Minimum optical phonon frequency, volume per atom and Debye temperature results for crystals with the Heusler structure

The following minimum optical phonon frequency, volume per atom and Debye temperature values were obtained from VASP 6.6.1 calculations with PBE. The set comprised 9 crystals with the Heusler structure.

| crystal | min. optical phonon at Γ (cm⁻¹) | volume per atom (Å³) | elastic Debye temperature (K) |
|---|---|---|---|
| Sc2AgAu | 56 | 19.959 | 247.6 |
| MgScAg2 | 82 | 19.336 | 265.4 |
| FeRu2Pb | 160 | 15.724 | 316.5 |
| CuRh2Sn | 158 | 15.025 | 332.4 |
| TiTaRu2 | 160 | 15.315 | 339.3 |
| RuWMo2 | -65 | 15.515 | 349.0 |
| TiNbRu2 | 171 | 15.297 | 364.7 |
| Ru2SiGe | 176 | 13.345 | 431.6 |
| VAlFe2 | 232 | 11.582 | 657.9 |

As a rule, where the Debye temperature was higher, the volume per atom was smaller. The trend did not hold for RuWMo2 compared with CuRh2Sn. Although RuWMo2 had the higher Debye temperature (349.0 K versus 332.4 K), its volume per atom (15.515 Å³) was larger than that of CuRh2Sn (15.025 Å³).

For the phonon data in the table, a negative sign marked an imaginary frequency. A structure with such a mode was not stable in this form.